Crystals of space group Fm-3m: mean nearest-neighbour distances

For 9 crystals of space group Fm-3m we calculated the mean nearest-neighbour distances with PBE in the unnamed plane-wave code. The values are set out in the following table. The mean atomic mass is not a calculated result: it follows directly from the chemical formula.

| crystal | mean atomic mass (u) | mean nearest-neighbour distance (Å) |
|---|---|---|
| Ta3Mo | 159.70 | 2.8345 |
| K2LuAgCl6 | 57.37 | 2.8306 |
| Cu6PtAs | 81.41 | 2.6471 |
| GaFe3 | 59.31 | 2.4936 |
| MnNi6Se8 | 69.26 | 2.4788 |
| La2HfCoO6 | 61.12 | 2.1752 |
| Ba2NaRuO6 | 49.47 | 2.1420 |
| ScMn2SbO6 | 37.26 | 2.1350 |
| Sr2MgMoO6 | 39.15 | 2.1162 |

For mean nearest-neighbour distance, the extremes are Ta3Mo at 2.8345 Å and Sr2MgMoO6 at 2.1162 Å, the former being the largest and the latter the smallest in the table. There is a general tendency for the mean nearest-neighbour distance to be larger where the mean atomic mass is higher. Compare MnNi6Se8 with K2LuAgCl6: mean atomic mass 69.26 u against 57.37 u, mean nearest-neighbour distance 2.4788 Å against 2.8306 Å. Here the higher mean atomic mass comes with a smaller mean nearest-neighbour distance, contrary to the tendency.